## A table of maximum gap near the Fermi level and maximum atomic spin moment for point defects in crystals that contain indium

For 6 point defects in crystals that contain indium, the maximum gap near the Fermi level and maximum atomic spin moment were calculated with PBEsol0 using VASP 6.6.1, and the results are collected in the following table. Relaxed structures were taken from a prior step with PBE.

```
crystal      crystal structure                                      defect  max. gap near the Fermi level (eV)  max. spin moment of an atom (μB)
AlInCdO4                   R3m                In vacancy, cell of 27 atoms                                1.19                               0.6
GaIn2N3                   P3m1  In vacancy (site 3 of 4), cell of 35 atoms                                1.36                               0.5
InHO2                   Pmn2_1                  Zn-doped, cell of 32 atoms                                2.76                               0.2
AlInHgSe2S2                 C2                  Ag-doped, cell of 35 atoms                                1.38                               0.2
Al3InO6                     R3                  Zn-doped, cell of 40 atoms                                4.40                               0.1
AlIn2SbAs2                Imm2                Sb vacancy, cell of 29 atoms                                0.81                               0.0
```

Zn-doped Al3InO6 has the largest maximum gap near the Fermi level in the table, 4.40 eV, and the Sb vacancy in AlIn2SbAs2 the smallest maximum gap near the Fermi level, 0.81 eV. No clear relation between maximum atomic spin moment and maximum gap near the Fermi level appears in this table. The 3 crystals that contain oxygen have a mean maximum gap near the Fermi level of 2.78 eV, the others one of 1.18 eV.